Computed band gaps of crystals of space group Cmc2_1

We calculated band gaps for 17 crystals of space group Cmc2_1 with WC in GPAW 26.7.0, and the results are collected in the table below. The crystal structures had been relaxed beforehand with PBEsol. The mean atomic mass column is worked out from the formula and is not an output of the calculations.

\begin{tabular}{lrr}
\hline
crystal & band gap (eV) & mean atomic mass (u) \\
\hline
Si2N2O & 5.0 & 20.04 \\
Na2SiO3 & 4.0 & 20.34 \\
Li2GeO3 & 3.6 & 22.42 \\
Al2GaN3 & 3.3 & 27.62 \\
Hf2N2O & 3.3 & 80.20 \\
Pb3IF5 & 3.1 & 93.72 \\
Ge2N2O & 2.8 & 37.85 \\
RbKS3 & 1.3 & 44.15 \\
Si2P2O & 1.2 & 26.82 \\
Ba2InSbS5 & 1.0 & 74.62 \\
Si2As2O & 1.0 & 44.40 \\
Ag5PS4 & 0.8 & 69.86 \\
Ag5AsS4 & 0.7 & 74.25 \\
Ba2InSbSe5 & 0.7 & 100.68 \\
Ag5SbS4 & 0.6 & 78.94 \\
Ba2InSbTe5 & 0.5 & 127.69 \\
Ag5BiS4 & 0.5 & 87.66 \\
\hline
\end{tabular}

In most cases a higher mean atomic mass goes along with a smaller band gap. Pb3IF5 and Ag5PS4 are a case where it does not hold. Pb3IF5 has 93.72 u for mean atomic mass and Ag5PS4 has 69.86 u, yet the band gap of Pb3IF5 is larger, at 3.1 eV against 0.8 eV. In Ag5PS4 0.8 eV, Ag5AsS4 0.7 eV, Ag5SbS4 0.6 eV, Ag5BiS4 0.5 eV, where only one element changes down a group, the band gap decreases step by step.